**Crystals of two elements: volume per atom and density**

This table covers 7 crystals of two elements. The columns give volume per atom and density, calculated with PBE in the unnamed plane-wave code.

```
crystal    structure  volume per atom (Å³)  density (g/cm³)
AgBr2          P-4m2                  33.5              4.4
YbOs       CsCl type                  18.9             16.0
TlMo          P4/mmm                  19.4             12.8
K2H5          P6/mmm                  31.6              0.6
MnS      zinc blende                  15.4              4.7
AlCo4           Pmmm                  14.7              5.9
BeRe2           Pnnm                  12.9             16.3
```

AgBr2 has the largest volume per atom in the table, 33.5 Å³. The smallest volume per atom belongs to BeRe2, with 12.9 Å³. Where the density is higher, the volume per atom is mostly smaller. Compare YbOs and AlCo4. For YbOs, the density is 16.0 g/cm³, for AlCo4 it is 5.9 g/cm³. So the density of YbOs is higher. But the volume per atom of YbOs, 18.9 Å³, is larger than that of AlCo4, 14.7 Å³. The atoms of YbOs take up more room than those of AlCo4. Yet YbOs is denser. The reason is mass. The mean atomic mass is 181.6 u for YbOs and 52.5 u for AlCo4. Density equals mean atomic mass divided by volume per atom. TlMo and MnS likewise do not follow the tendency. For TlMo, the density is 12.8 g/cm³. For MnS, it is 4.7 g/cm³. The volume per atom is 19.4 Å³ for TlMo and 15.4 Å³ for MnS. So TlMo has the higher density, but its volume per atom is larger. Density is mean atomic mass divided by volume per atom. For TlMo the volume per atom is larger than for MnS. But the mean atomic mass is 150.2 u against 43.5 u. The heavier atoms make TlMo the denser crystal.